**Table of band gaps for crystals that contain oxygen**

Here we collect the band gaps of 12 crystals that contain oxygen. The values come from calculations with revTPSS, run in VASP. A separate relaxation with PBEsol gave the crystal structures used here. The mean atomic mass comes from the chemical formula, not from the calculations.

| crystal | structure | mean atomic mass (u) | band gap (eV) |
|---|---|---|---|
| RbLaCuO3 | Imm2 | 55.99 | 0.00 |
| GaBiO3 | R-3 | 65.34 | 3.02 |
| ZrTiO4 | Cm | 33.85 | 2.74 |
| SnSiO4 | P2 | 35.13 | 2.64 |
| CuAuO | Cmme | 92.17 | 0.21 |
| SnPbO3 | cubic perovskite | 74.78 | 1.73 |
| NaLiBi2O6 | R32 | 54.39 | 0.64 |
| Hf2SnPbO6 | P4/mmm | 77.89 | 2.00 |
| RuPbO3 | cubic perovskite | 71.25 | 0.00 |
| Ca2TiRuO6 | Pmm2 | 32.51 | 0.00 |
| K2TaNbO6 | P4/mmm | 44.80 | 1.60 |
| CuO | rock salt | 39.77 | 0.00 |

We can split the table in two. The 3 crystals that contain copper average 0.07 eV in band gap. The others average 1.60 eV. The mean atomic mass and the band gap show no clear relation in this table.